### Summary of formation energy, elastic constant C44 and shear modulus for crystals of three elements

The table lists the formation energy, elastic constant C44 and shear modulus of 15 crystals of three elements, calculated with PET-OMAD-S in UPET 0.3.1.

| crystal | structure | formation energy (eV/atom) | C44 (GPa) | shear modulus (GPa) |
|---|---|---|---|---|
| Ga7SbAs6 | R3m | −0.27 | 31.6 | 36 |
| Hf2CN | P4/mmm | −1.55 | 138.9 | 171 |
| CsInS2 | R-3m | −0.91 | 21.8 | 21 |
| Hf3CN | R3m | −1.25 | 81.8 | 103 |
| CuAgSn | I4/mmm | 0.02 | 0.7 | 10 |
| La2Y2Si3 | P-6m2 | −0.38 | 14.5 | 11 |
| TaNb2N3 | R32 | −1.36 | 189.1 | 193 |
| SiGe2Pb | I-42d | 0.17 | 34.3 | 27 |
| TiSnS4 | I-4 | −0.67 | 13.1 | 9 |
| TiMo3N4 | P-6m2 | −0.91 | 213.7 | 204 |
| TaMoN | I-4m2 | −0.76 | 115.3 | 141 |
| Lu3InN | Pm-3m | −1.04 | 62.4 | 65 |
| GaB3P4 | P-43m | −0.24 | 112.4 | 96 |
| YInN2 | P4/mmm | −0.82 | 95.5 | 102 |
| B5P3N2 | R3m | −0.34 | 159.9 | 152 |

TiMo3N4 had the highest elastic constant C44, 213.7 GPa, and CuAgSn the lowest, 0.7 GPa. Where the shear modulus was higher, the elastic constant C44 was usually higher too. Hf3CN and GaB3P4 went against this. Hf3CN had the higher shear modulus, 103 GPa against 96 GPa, but its elastic constant C44, 81.8 GPa, was lower than the 112.4 GPa of GaB3P4. The mean elastic constant C44 was 132.1 GPa for the 8 crystals that contain nitrogen, against 32.6 GPa for the rest.